Using LDA in Quantum ESPRESSO 7.5, we obtain the effective electron mass and band gap of 6 crystals that contain germanium. The table below lists the results. We use crystal structures that were relaxed beforehand with r2SCAN.

| crystal | electron mass (mₑ) | band gap (eV) |
|---|---|---|
| Ag2GeS3 (Cmc2_1) | 0.1 | 0.38 |
| SiGeSn2O8 (Pmmm) | 0.2 | 1.11 |
| Na2GeS3 (Cmc2_1) | 0.4 | 2.19 |
| GeO2 (P6_222) | 0.4 | 3.18 |
| Si2GeO6 (C222) | 0.5 | 4.57 |
| Li2GeS3 (Cmc2_1) | 0.7 | 2.29 |

The effective electron mass ranges from 0.1 mₑ for Ag2GeS3 to 0.7 mₑ for Li2GeS3. In most cases, a crystal with a larger effective electron mass also has a larger band gap. The tendency does not hold for Li2GeS3 and GeO2. With 0.7 mₑ against 0.4 mₑ, Li2GeS3 has the larger effective electron mass, yet its band gap is smaller: 2.29 eV against 3.18 eV.

As is usual for LDA, the calculated band gaps fall short of measured ones.